The table lists the band gaps of 10 crystals of three elements, calculated with LDA in VASP. All structures had been relaxed with PBEsol prior to these calculations. The column of mean atomic mass is derived from the formula alone.

```
crystal      structure  mean atomic mass (u)  band gap (eV)
Cd2AsI            P3m1                106.66           0.00
TaNbP2            Imm2                 83.95           0.00
MgCuSn    half-Heusler                 68.85           0.00
Cu6SeC           P-6m2                 59.03           0.00
Si3GeSn             Cm                 55.12           0.25
Co3RuSi4            R3                 48.78           0.00
ScTaO4            C2/c                 48.32           3.64
CaZnO2            P3m1                 34.36           1.40
SiGeO4            Cmmm                 27.45           3.10
NiCO3             R-3c                 23.74           1.14
```

The mean atomic mass of Co3RuSi4, 48.78 u, is close to that of ScTaO4, 48.32 u. Their band gaps, 0.00 eV and 3.64 eV, are not. A higher mean atomic mass mostly goes with a smaller band gap. Compared with NiCO3, ScTaO4 has a higher mean atomic mass, 48.32 u against 23.74 u, and nevertheless a larger band gap, 3.64 eV against 1.14 eV. A mean band gap of 2.32 eV is found for the 4 crystals that contain oxygen, against 0.04 eV for all others.